# Results for surface energy and work function of films with (001) faces that contain platinum

Below, 10 films with (001) faces that contain platinum are listed together with their surface energy and work function, which were obtained from PBE calculations in VASP 6.6.1.

| crystal | crystal structure | film | surface energy (J/m²) | work function (eV) |
|---|---|---|---|---|
| Pt2Ir(001) | Immm | 12.5 Å | 1.9 | 5.386 |
| PtBi2(001) | Pa-3 | 13.7 Å | 0.5 | 4.068 |
| Cu4Pt(001) | Immm | 19.7 Å | 1.6 | 4.395 |
| ZrPtSi(001) | Pnma | 7.6 Å | 2.2 | 3.876 |
| PtSb2(001) | Pa-3 | 9.8 Å | 0.7 | 4.629 |
| Sc2Pt(001) | Pnma | 4.1 Å | 1.1 | 2.711 |
| HfPtSi(001) | Pnma | 11.3 Å | 2.3 | 4.106 |
| TiPt8(001) | I4/mmm | 5.9 Å | 2.0 | 5.298 |
| Pt(001) | fcc | 11.9 Å | 1.9 | 5.678 |
| BaPtGe(001) | P2_13 | 10.3 Å | 0.8 | 2.942 |

Across these crystals, the work function gives no clear indication of the surface energy. The work function of PtBi2(001), 4.068 eV, is close to that of HfPtSi(001), 4.106 eV. The surface energy, however, is 0.5 J/m² for PtBi2(001) and 2.3 J/m² for HfPtSi(001). The highest surface energy in the table is found for HfPtSi(001) (2.3 J/m²), the lowest for PtBi2(001) (0.5 J/m²).